Computed elastic constant C12 and Young's modulus for crystals of three elements

Here are 11 crystals of three elements. Their elastic constant C12 and Young's modulus were calculated with PET-MAD-S 1.6 in UPET.

```
crystal,C12 (GPa),Young's modulus (GPa)
GaPO4 (I-4),-10.1,48
Na2WSe4 (spinel),13.8,31
Ga2TeS2 (I4_1md),14.4,55
Ca3TeC (Pm-3m),23.2,99
La3AlN (Pm-3m),34.2,107
GePb2C (P3m1),39.7,61
ThNCl (P4/nmm),62.0,114
TiVC (R3m),86.4,136
Hf2AsP (P6_3/mmc),86.7,204
Zr4AlN3 (P6_3/mmc),90.2,274
ZrWN (P4/nmm),195.6,188
```

Zr4AlN3 tops the table in Young's modulus with 274 GPa, while Na2WSe4 sits at the bottom with 31 GPa. Crystals with a higher elastic constant C12 mostly have a higher Young's modulus too. One exception is Na2WSe4. Its elastic constant C12 is higher than that of GaPO4 (13.8 GPa vs −10.1 GPa), but its Young's modulus is lower (31 GPa vs 48 GPa). Mean Young's modulus: 171 GPa for the 4 crystals that contain nitrogen, 91 GPa for the others.